The table lists the calculated lattice parameter a and band gap of 11 crystals of space group Pm that contain phosphorus. All values were obtained with LDA in VASP 6.6.1.

```json
[
  {"crystal": "Zr4Sb5P3", "a (Å)": 6.98, "band gap (eV)": 0.00},
  {"crystal": "Al2In8SbAs3P6", "a (Å)": 7.20, "band gap (eV)": 0.00},
  {"crystal": "Zr4As5P3", "a (Å)": 6.61, "band gap (eV)": 0.00},
  {"crystal": "AlIn4SbAsP3", "a (Å)": 7.25, "band gap (eV)": 0.00},
  {"crystal": "Zr4Bi5P3", "a (Å)": 6.83, "band gap (eV)": 0.00},
  {"crystal": "In7BAs2P6", "a (Å)": 7.02, "band gap (eV)": 0.16},
  {"crystal": "AlGaSbP", "a (Å)": 5.72, "band gap (eV)": 0.30},
  {"crystal": "GaIn7As2P6", "a (Å)": 7.14, "band gap (eV)": 0.36},
  {"crystal": "Al2InBP4", "a (Å)": 5.39, "band gap (eV)": 0.66},
  {"crystal": "B2AsP", "a (Å)": 5.66, "band gap (eV)": 1.01},
  {"crystal": "AlGaAsP", "a (Å)": 5.52, "band gap (eV)": 1.24}
]
```

As a tendency, the crystals with the larger lattice parameters a have the smaller band gaps. Compared with Zr4As5P3, GaIn7As2P6 has a larger lattice parameter a (7.14 Å against 6.61 Å) but a band gap that is larger (0.36 eV against 0.00 eV). This pair runs against the tendency. The lattice parameter a of AlGaSbP, 5.72 Å, is close to that of B2AsP, 5.66 Å. Their band gaps differ clearly: 0.30 eV against 1.01 eV. Replacing one element by the next one down its group gives the series Zr4As5P3 6.61 Å, Zr4Sb5P3 6.98 Å, Zr4Bi5P3 6.83 Å. The lattice parameter a does not change in one direction along it. With LDA, calculated band gaps tend to fall short of measured ones.